We look at 15 crystals of space group P6_3/mmc in this table. The columns hold the shear modulus and elastic constant C33. Every value was calculated with SevenNet 0.13.0 using SevenNet-0.

| crystal | shear modulus (GPa) | C33 (GPa) |
|---|---|---|
| CaAuAs | 12.62 | 54.74 |
| ScTlS2 | 17.21 | 89.40 |
| Cu2AuSn3 | 16.01 | 110.16 |
| Zr2TiC | 29.32 | 129.81 |
| Zr2AlC | 45.44 | 198.17 |
| CuInS2 | 13.03 | 200.62 |
| Ta6In5 | 30.05 | 204.42 |
| ZrNi2Sb | 31.51 | 211.06 |
| TiW3C2 | 23.92 | 220.48 |
| Nb3Al3C5 | 99.72 | 290.94 |
| Zn2Al2O5 | 54.05 | 315.34 |
| ZrW3C2 | 42.25 | 325.10 |
| Ti2Mo2SiC3 | 54.00 | 325.19 |
| Zr2CO | 74.29 | 346.11 |
| Ni2Mo | 68.58 | 366.76 |

In this set, Nb3Al3C5 has the highest shear modulus: 99.72 GPa. CaAuAs lies at the other end, with 12.62 GPa. A rough rule holds in this set. A higher elastic constant C33 tends to come with a higher shear modulus. Treat it as a tendency only. Here is a case that breaks the rule. TiW3C2 has an elastic constant C33 of 220.48 GPa, Zr2AlC one of 198.17 GPa. So the elastic constant C33 is higher for TiW3C2. Its shear modulus is 23.92 GPa, though, and that is lower than 45.44 GPa for Zr2AlC. We see the same kind of exception for Ti2Mo2SiC3 and Nb3Al3C5. The elastic constant C33 is higher for Ti2Mo2SiC3 (325.19 GPa) than for Nb3Al3C5 (290.94 GPa). The shear modulus does not follow. It is lower for Ti2Mo2SiC3 (54.00 GPa) than for Nb3Al3C5 (99.72 GPa). Now group the crystals. Take the 3 that contain aluminium. Their shear modulus averages 66.40 GPa. For the rest, the average is 34.40 GPa.